Computed density of states near the Fermi level and work function in films with (001) faces

Here you find 10 films with (001) faces with their density of states near the Fermi level and work function, all calculated with revPBE using PySCF. The crystal structures come from an earlier relaxation with PBEsol.

| crystal | crystal structure | film | DOS within 0.2 eV of the Fermi level (states/eV per atom) | work function (eV) |
|---|---|---|---|---|
| Al4Cu(001) | Immm | 7.0 Å | 0.43 | 3.93 |
| ScN(001) | rock salt | 11.2 Å | 0.01 | 3.37 |
| SmS(001) | rock salt | 5.7 Å | 2.50 | 1.96 |
| TaC(001) | – | 11 Å, Ta at the surface | 0.34 | 3.52 |
| Y(001) | fcc | 12.4 Å | 1.89 | 2.61 |
| Ta(001) | Pm-3n | 8.5 Å | 1.44 | 3.63 |
| W2MoSi6(001) | Fmmm | 6.8 Å | 0.69 | 4.38 |
| Hf2Ta3C5(001) | – | 11 Å, Hf at the surface | 0.31 | 3.14 |
| TaSi2(001) | I4/mmm | 4.1 Å | 0.74 | 4.45 |
| LaAs(001) | rock salt | 15.3 Å | 0.07 | 3.49 |

Of all entries, TaSi2(001) has the largest work function, at 4.45 eV, and SmS(001) the smallest, at 1.96 eV. I find no clear connection between density of states near the Fermi level and work function among these crystals.